This section reports calculated values of the distance to the site's neighbours, change in volume per atom and maximum gap near the Fermi level for 15 point defects in crystals that contain calcium. All calculations were carried out in GPAW at the PBEsol level.

\begin{tabular}{lrrrrr}
\hline
crystal & crystal structure & defect & mean distance to neighbours (Å) & change in volume (\%) & max. gap near the Fermi level (eV) \\
\hline
Ca3P2O8 & R-3m & 25\% Si & 1.639 & 1.5 & 5.395 \\
CaCl2 & Pnnm & Y-doped, cell of 24 atoms & 2.697 & -2.1 & 4.883 \\
Ca2Br3Cl & Pm & Ag-doped, cell of 24 atoms & 2.717 & -2.1 & 3.602 \\
CaH2 & Pnma & Lu-doped, cell of 24 atoms & 2.201 & -2.1 & 2.638 \\
CaF2 & fluorite & Rh-doped, cell of 24 atoms & 2.326 & -0.8 & 2.483 \\
SrCa4S5 & R-3m & Br-doped, cell of 30 atoms & 2.996 & 0.6 & 2.253 \\
CaB2S4 & Cccm & Na-doped, cell of 42 atoms & 2.939 & 0.0 & 2.136 \\
CaMoO4 & I4\_1/a & 12.5\% N & 1.823 & 1.2 & 2.097 \\
CaSe & rock salt & Pb-doped, cell of 32 atoms & 3.004 & 1.0 & 2.058 \\
CaMgAsI & Pmm2 & S-doped, cell of 32 atoms & 2.593 & -1.0 & 0.942 \\
CaCd2P2 & P-3m1 & As-doped, cell of 30 atoms & 2.824 & 0.7 & 0.818 \\
Ca4SiGe & P4/mmm & Bi-doped, cell of 24 atoms & 3.249 & 1.6 & 0.409 \\
Ba2CaWS6 & I4/m & La-doped, cell of 30 atoms & 3.143 & -1.9 & 0.392 \\
Ca2Ge & Pnma & 12.5\% As & 3.196 & -0.4 & 0.299 \\
Ca3BiN & Pm-3m & 25\% Sn & 3.409 & -0.2 & 0.215 \\
\hline
\end{tabular}

In general, the distance to the site's neighbours is smaller where the maximum gap near the Fermi level is larger. The trend does not hold for all pairs. The maximum gap near the Fermi level of Ag-doped Ca2Br3Cl is larger than that of CaMoO4 with 12.5% N (3.602 eV against 2.097 eV), but its distance to the site's neighbours is larger (2.717 Å against 1.823 Å). Another case of this kind concerns Br-doped SrCa4S5 and S-doped CaMgAsI. The maximum gap near the Fermi level of Br-doped SrCa4S5, at 2.253 eV, is larger than the 0.942 eV found for S-doped CaMgAsI. Nevertheless, its distance to the site's neighbours is larger, with 2.996 Å compared with 2.593 Å. The crystals Ca3P2O8 with 25% Si and Ca3BiN with 25% Sn mark the two ends of the range in maximum gap near the Fermi level, with 5.395 eV and 0.215 eV, respectively.